What follows is a table of mean nearest-neighbour distance and density of states near the Fermi level for 14 crystals of space group I4mm, computed with PBEsol in Quantum ESPRESSO.

```
crystal     mean nearest-neighbour distance (Å)  DOS within 0.2 eV of the Fermi level (states/eV per atom)
ZrHfSiN3                                 2.0078                                                       0.13
BaTiCuO4                                 2.0318                                                       0.09
HfTiCrN3                                 2.0334                                                       0.36
HfCuPbO4                                 2.0678                                                       0.12
ZrHfAlN3                                 2.1057                                                       0.19
Hf2TiNb2C5                               2.1970                                                       0.28
CoNiRuSi6                                2.3205                                                       0.37
Al3CoCu                                  2.4899                                                       0.39
NiCuRu                                   2.5092                                                       1.23
In2Ni3Au                                 2.5190                                                       0.66
HfTiCu2Ge2                               2.5510                                                       0.33
V3W2MoSi3                                2.5945                                                       0.70
AlAgPtRu2                                2.6114                                                       1.13
CuAgSn                                   2.7393                                                       0.28
```

In general, a larger mean nearest-neighbour distance comes with a higher density of states near the Fermi level in this table. An exception shows up with CuAgSn, whose mean nearest-neighbour distance of 2.7393 Å is larger than that of NiCuRu (2.5092 Å). Its density of states near the Fermi level, 0.28 states/eV per atom, is nonetheless lower than the 1.23 states/eV per atom of NiCuRu. The same thing happens with HfTiCu2Ge2 and Al3CoCu. Although HfTiCu2Ge2 has a larger mean nearest-neighbour distance (2.5510 Å vs. 2.4899 Å), its density of states near the Fermi level is lower, with 0.33 states/eV per atom for HfTiCu2Ge2 against 0.39 states/eV per atom for Al3CoCu. Similar mean nearest-neighbour distance doesn't guarantee similar density of states near the Fermi level. For NiCuRu and In2Ni3Au, the mean nearest-neighbour distance is 2.5092 Å and 2.5190 Å, while the density of states near the Fermi level is 1.23 states/eV per atom and 0.66 states/eV per atom. CuAgSn has the largest mean nearest-neighbour distance here (2.7393 Å), and ZrHfSiN3 the smallest (2.0078 Å).